6 crystals with the rock-salt structure were calculated with PBE in PySCF 2.15.1. The table gives their degree of spin polarisation near the Fermi level, Fermi velocity and net spin moment per atom.

| crystal | degree of spin polarisation (%) | mean Fermi velocity (×10⁵ m/s) | net moment per atom (μB) |
|---|---|---|---|
| TmN | 98.5 | 0.951 | 0.997 |
| PrP | 97.7 | 0.279 | 1.022 |
| ErSb | 93.6 | 0.646 | 1.396 |
| ErAs | 95.8 | 0.559 | 1.413 |
| NdS | 81.2 | 1.881 | 1.778 |
| TbO | 17.7 | 8.589 | 3.095 |

Of all entries, TbO reaches the largest net spin moment per atom (3.095 μB), while TmN has the smallest (0.997 μB). As a rule, the entries with higher degrees of spin polarisation near the Fermi level show smaller net spin moments per atom. Compare ErAs with ErSb: degree of spin polarisation near the Fermi level 95.8 % and 93.6 %, net spin moment per atom 1.413 μB and 1.396 μB. Here the higher degree of spin polarisation near the Fermi level comes with the larger net spin moment per atom.